### Minimum direct gaps of crystals that contain titanium

This table holds the minimum direct gaps that I calculated for 8 crystals that contain titanium. The calculations were done with HSE06 in VASP. I took the crystal structures from a previous relaxation with PBE+D3(BJ). I did not calculate the mean atomic mass. It is taken from the formula of each crystal.

```
crystal,minimum direct gap (eV),mean atomic mass (u)
HfTiCl8 (P2),3.75,51.0
TiPb9O11 (P4),2.70,99.5
HfTiN2Cl2 (P2_1/m),2.14,54.2
ZrTiI8 (P2),2.03,115.4
ZrTiSeS5 (Pm),1.53,47.3
ZrTiI2N2 (Pmm2),1.26,70.2
Hf3TiS8 (P-3m1),1.25,70.0
HfTiS4 (P2/m),1.03,59.1
```

Of all the crystals, HfTiCl8 has the largest minimum direct gap, at 3.75 eV, and HfTiS4 has the smallest, at 1.03 eV. No clear connection between the minimum direct gap and the mean atomic mass shows up in these results. Averaged over the 3 crystals that contain sulfur, the minimum direct gap is 1.27 eV, against 2.38 eV for the remaining ones.